## Formation energy, mean nearest-neighbour distance and density across crystals that contain tungsten

Formation energy, mean nearest-neighbour distance and density, calculated with PBE in CP2K 2026.2, for 13 crystals that contain tungsten. Values are below. Mean atomic mass here is a formula value, not an output of the runs.

<table>
<tr><th>crystal</th><th>structure</th><th>formation energy (eV/atom)</th><th>mean nearest-neighbour distance (Å)</th><th>density (g/cm³)</th><th>mean atomic mass (u)</th></tr>
<tr><td>Cd2WC2</td><td>Imm2</td><td>1.016</td><td>2.17</td><td>7.430</td><td>86.54</td></tr>
<tr><td>TaW7</td><td>P-4m2</td><td>0.065</td><td>2.62</td><td>18.471</td><td>183.48</td></tr>
<tr><td>WSiGe</td><td>C2/m</td><td>−0.048</td><td>2.66</td><td>10.779</td><td>94.85</td></tr>
<tr><td>WMoS6</td><td>P4mm</td><td>−0.141</td><td>2.22</td><td>3.116</td><td>59.02</td></tr>
<tr><td>AlFe2W</td><td>Heusler</td><td>−0.167</td><td>2.53</td><td>10.732</td><td>80.63</td></tr>
<tr><td>ZrW4C5</td><td>P-6m2</td><td>−0.188</td><td>2.20</td><td>13.503</td><td>88.66</td></tr>
<tr><td>VWPC</td><td>R3m</td><td>−0.355</td><td>2.19</td><td>9.465</td><td>69.44</td></tr>
<tr><td>WMo2N3</td><td>P6_3/mmc</td><td>−0.415</td><td>2.17</td><td>11.466</td><td>69.63</td></tr>
<tr><td>InCuW2O8</td><td>P2</td><td>−1.833</td><td>1.90</td><td>7.731</td><td>56.17</td></tr>
<tr><td>WO3</td><td>P6/mmm</td><td>−2.208</td><td>1.91</td><td>6.380</td><td>57.96</td></tr>
<tr><td>WO3</td><td>P2_1/c</td><td>−2.242</td><td>1.79</td><td>6.874</td><td>57.96</td></tr>
<tr><td>WSi3O8</td><td>C2</td><td>−2.386</td><td>1.65</td><td>3.305</td><td>33.01</td></tr>
<tr><td>HfWO4</td><td>Cmmm</td><td>−2.557</td><td>2.03</td><td>9.824</td><td>71.05</td></tr>
</table>

Mean nearest-neighbour distance runs from 1.65 Å for WSi3O8 up to 2.66 Å for WSiGe. Sorting by mean nearest-neighbour distance roughly sorts by mean atomic mass too. A larger mean nearest-neighbour distance mostly goes with a higher mean atomic mass. Not all pairs follow. For WMoS6, mean nearest-neighbour distance is 2.22 Å and mean atomic mass is 59.02 u. For Cd2WC2, mean nearest-neighbour distance is 2.17 Å and mean atomic mass is 86.54 u. So the larger mean nearest-neighbour distance comes with the lower mean atomic mass here. TaW7 and WSiGe barely differ in mean nearest-neighbour distance (2.62 Å, 2.66 Å). In mean atomic mass they are well apart (183.48 u, 94.85 u).

Densities here are likely slightly too low. PBE usually gives volumes slightly larger than measured.